## Mean nearest-neighbour distance, formation energy, band gap and effective hole mass across a set of crystals that contain aluminium

The table lists 10 crystals that contain aluminium together with their mean nearest-neighbour distance, formation energy, band gap and effective hole mass, as calculated with PBEsol in VASP 6.6.1.

| crystal | structure | mean nearest-neighbour distance (Å) | formation energy (eV/atom) | band gap (eV) | hole mass (mₑ) |
|---|---|---|---|---|---|
| Al2GaIn2As5 | Pm | 2.4915 | −0.2951 | 0.377 | 0.1 |
| Sc2AlGaN4 | Imm2 | 2.0825 | −1.3318 | 0.654 | 0.3 |
| Y2AlGaP4 | Cm | 2.4473 | −0.6140 | 0.796 | 1.2 |
| AlGa2As3 | Pm | 2.4535 | −0.3531 | 0.811 | 0.1 |
| Sc2Al2GaP5 | Imm2 | 2.4007 | −0.6357 | 1.063 | 0.5 |
| YAlGaInN4 | Cm | 1.9753 | −0.7907 | 1.205 | 1.7 |
| Al5As4P | I-4m2 | 2.4359 | −0.4575 | 1.315 | 0.3 |
| Y5AlN6 | P31m | 2.1227 | −1.6223 | 1.589 | 0.5 |
| AlGa5N6 | P31m | 1.9223 | −0.7738 | 2.263 | 0.5 |
| ScAlO3 | R3m | 1.9107 | −3.3539 | 4.036 | 0.9 |

On the whole, the mean nearest-neighbour distance goes down as the band gap goes up, although some crystals may not fit the trend. The trend does not hold for Al5As4P compared with Sc2AlGaN4. With 1.315 eV against 0.654 eV, Al5As4P has the larger band gap, but its mean nearest-neighbour distance of 2.4359 Å is larger than that of Sc2AlGaN4, which is 2.0825 Å. Of the crystals in the table, ScAlO3 has the largest band gap, at 4.036 eV, and Al2GaIn2As5 the smallest, at 0.377 eV. The 7 crystals that contain gallium have a mean band gap of 1.024 eV, compared with 2.313 eV for the rest.